Calculated change in volume per atom, gap between filled and empty levels and distance to the site's neighbours for indium-doped crystals that contain phosphorus

The table lists the change in volume per atom, gap between filled and empty levels and distance to the site's neighbours of 9 indium-doped crystals that contain phosphorus, all calculated with PBEsol in GPAW 26.7.0.

| crystal | crystal structure | defect | change in volume (%) | gap between filled and empty levels (eV) | mean distance to neighbours (Å) |
|---|---|---|---|---|---|
| AlP | zinc blende | In-doped, cell of 32 atoms | 1.2 | 1.47 | 2.51 |
| ZnCdGe2P4 | I-4 | In-doped, cell of 32 atoms | 1.1 | 0.00 | 2.54 |
| Al5B2As5P2 | R3m | In-doped, cell of 42 atoms | 1.0 | 0.10 | 2.54 |
| CdGeP2 | I-42d | In-doped, cell of 32 atoms | 1.1 | 0.00 | 2.55 |
| Al2AsP | P3m1 | In-doped, cell of 36 atoms | 1.1 | 1.54 | 2.56 |
| SrZn2P2 | P-3m1 | In-doped, cell of 30 atoms | 1.9 | 0.00 | 2.56 |
| Al6As5P | P3m1 | In-doped, cell of 36 atoms | 1.1 | 1.22 | 2.59 |
| CdP2 | I4_122 | In-doped, cell of 24 atoms | 1.1 | 0.00 | 2.65 |
| CaLiP | P-62m | In-doped, cell of 27 atoms | 2.6 | 0.54 | 3.08 |

In this table, the change in volume per atom and the gap between filled and empty levels show no clear relation to each other.